The following table contains the minimum direct gap and lattice parameter a of 7 crystals of space group P-3m1 that contain selenium. None of the values are measured. They were obtained from calculations with PBE in the unnamed plane-wave code. The mean atomic mass is not a result of the calculations. It follows directly from the chemical formula.

| crystal | minimum direct gap (eV) | mean atomic mass (u) | a (Å) |
|---|---|---|---|
| CdPb2Te2Se | 0.7 | 143 | 4.46 |
| Mg2SnSe3 | 0.9 | 67 | 4.02 |
| Cd2PbSe2S | 0.9 | 104 | 4.10 |
| MgPb2Te2Se | 0.8 | 129 | 4.42 |
| Mg2PbSe2S | 1.5 | 74 | 3.97 |
| SnPb2Te2Se | 0.4 | 145 | 4.52 |
| HgSnPb4Se6 | 0.3 | 135 | 4.34 |

The largest lattice parameter a in the table belongs to SnPb2Te2Se (4.52 Å), while Mg2PbSe2S has the smallest (3.97 Å). Crystals with a larger lattice parameter a tend to have a higher mean atomic mass as well, although the relation is not strict. Not every pair follows this rule. With 4.02 Å against 3.97 Å, Mg2SnSe3 has a larger lattice parameter a than Mg2PbSe2S, but its mean atomic mass is lower: 67 u compared with 74 u.